### Computed ionisation energy, electron affinity and band gap for films that contain magnesium

The table lists the ionisation energy, electron affinity and band gap of 8 films that contain magnesium. All values were calculated with revPBE+D3(BJ) in CP2K. All structures had been relaxed with PBEsol before these calculations.

| crystal | crystal structure | film | ionisation energy (eV) | electron affinity (eV) | band gap (eV) |
|---|---|---|---|---|---|
| CaMgSi(010) | Pnma | 8.8 Å | 3.425 | 3.08 | 0.3 |
| MgSnO3(0001) | R-3 | 14.1 Å | 6.284 | 3.28 | 3.0 |
| Mg3H2Cl4(100) | I4/mmm | 10.9 Å | 7.581 | 3.31 | 4.3 |
| MgSiO3(100) | C2/m | 20.7 Å | 6.419 | 3.18 | 3.2 |
| MgO(11-20) | wurtzite | 5.0 Å | 5.019 | 2.29 | 2.7 |
| MgHg2SeS2(100) | I-4m2 | 8.4 Å | 5.631 | 4.48 | 1.2 |
| MgZnO2(010) | Pmc2_1 | 5.6 Å | 5.300 | 3.15 | 2.1 |
| MgZnCd2S4(11-20) | P3m1 | 8.0 Å | 6.116 | 3.72 | 2.4 |

By band gap, Mg3H2Cl4(100) comes out on top with 4.3 eV and CaMgSi(010) at the bottom with 0.3 eV. The ionisation energy mostly goes up with the band gap. Compare MgO(11-20) and MgHg2SeS2(100). The band gap is 2.7 eV for MgO(11-20) and 1.2 eV for MgHg2SeS2(100), so MgO(11-20) has the larger band gap. Still, its ionisation energy of 5.019 eV is lower than the 5.631 eV of MgHg2SeS2(100).